**Calculated mean nearest-neighbour distance and minimum direct gap of crystals that contain hafnium**

For 20 crystals that contain hafnium, the mean nearest-neighbour distance and minimum direct gap given below were calculated with PBEsol, using VASP. The mean atomic mass is not a result of the calculations. It follows from the chemical formula.

\begin{tabular}{lrrrr}
\hline
crystal & structure & mean nearest-neighbour distance (Å) & minimum direct gap (eV) & mean atomic mass (u) \\
\hline
RbHf2InO6 & P4/mmm & 2.15 & 1.61 & 65.33 \\
NaHfTiBiO6 & F-43m & 2.11 & 1.32 & 55.43 \\
ZrHfTi2O8 & C2/m & 1.98 & 2.15 & 41.12 \\
Zr3HfS8 & Amm2 & 2.53 & 0.84 & 59.05 \\
HfTi3O8 & Amm2 & 1.88 & 3.00 & 37.51 \\
Zr2HfTiSe8 & I-42m & 2.56 & 0.21 & 86.71 \\
HfTi2Pb3O9 & P4mm & 2.05 & 1.93 & 69.32 \\
Hf2NiPtGe2 & P-4m2 & 2.55 & 0.64 & 126.00 \\
HfSi2C3 & P6\_3mc & 1.93 & 0.90 & 45.12 \\
HfSiGeO6 & P1 & 1.70 & 4.54 & 41.69 \\
Hf2SiPbO8 & Pm & 1.96 & 1.42 & 60.02 \\
HfPbSO2 & P4/mmm & 2.31 & 1.37 & 89.95 \\
HfZn2SiO6 & P2\_1/c & 1.87 & 3.35 & 43.33 \\
Ba2HfS4 & I4/mmm & 2.64 & 0.79 & 83.06 \\
HfSnO3 & P4mm & 2.10 & 1.99 & 69.04 \\
ZrHfGe2O8 & Pm & 1.84 & 3.96 & 45.25 \\
HfSiGeSnO8 & P2 & 1.79 & 2.49 & 43.83 \\
Sr3Zr2HfO9 & Cmmm & 2.22 & 3.68 & 51.19 \\
HfTiO4 & P4/mmm & 2.11 & 1.39 & 48.39 \\
KHf2BiO6 & I-42m & 2.17 & 2.44 & 70.11 \\
\hline
\end{tabular}

In general, the mean nearest-neighbour distance is larger where the mean atomic mass is higher. Contrary to this tendency, the mean nearest-neighbour distance of HfTi2Pb3O9 (2.05 Å) is smaller than that of Sr3Zr2HfO9 (2.22 Å), even though the mean atomic mass of HfTi2Pb3O9 (69.32 u) is higher than that of Sr3Zr2HfO9 (51.19 u). The tendency is also not followed by ZrHfGe2O8 relative to ZrHfTi2O8: with a higher mean atomic mass (45.25 u as opposed to 41.12 u), ZrHfGe2O8 has a smaller mean nearest-neighbour distance (1.84 Å as opposed to 1.98 Å). The mean atomic mass of Zr3HfS8 (59.05 u) is close to that of Hf2SiPbO8 (60.02 u). Their mean nearest-neighbour distance, however, differs clearly, at 2.53 Å and 1.96 Å.